# Longitudinal speed of sound, density and elastic constant C44 for a set of crystals of three elements

The 10 crystals of three elements in the table are listed with their longitudinal speed of sound, density and elastic constant C44. These were obtained from calculations with PBE in the unnamed code.

```
crystal            longitudinal speed of sound (km/s)  density (g/cm³)  C44 (GPa)
HfTa3C4 (Pm-3m)                                   6.6             13.9     187.54
Ta4Co7Ge6 (Im-3m)                                 5.3             11.3      97.43
LiZnPt2 (P4/mmm)                                  3.9             14.0      78.22
Al3BiO6 (R3)                                      6.8              6.2      73.09
BaSc4Si3 (P4/mmm)                                 5.6              3.5      39.47
Y2Ga5In (I4/mmm)                                  4.1              6.5      31.25
CdPbSe2 (R-3m)                                    3.3              7.4      23.92
Y2InPb5 (I4/mmm)                                  2.7              9.6      22.22
ZnCdTe2 (R3m)                                     3.3              5.5      14.91
CdHg2S3 (P3m1)                                    3.4              6.3      13.82
```

Highest value of elastic constant C44: HfTa3C4, 187.54 GPa. Lowest value: CdHg2S3, 13.82 GPa. The elastic constant C44 and the longitudinal speed of sound tend to rise together. An exception: Ta4Co7Ge6, with a higher elastic constant C44 than Al3BiO6 (97.43 GPa against 73.09 GPa), has a longitudinal speed of sound of 5.3 km/s, which is lower than the 6.8 km/s of Al3BiO6. The same deviation also occurs for LiZnPt2 and BaSc4Si3. With 78.22 GPa, LiZnPt2 has the higher elastic constant C44 of the two (BaSc4Si3: 39.47 GPa), yet its longitudinal speed of sound of 3.9 km/s is lower than the 5.6 km/s of BaSc4Si3.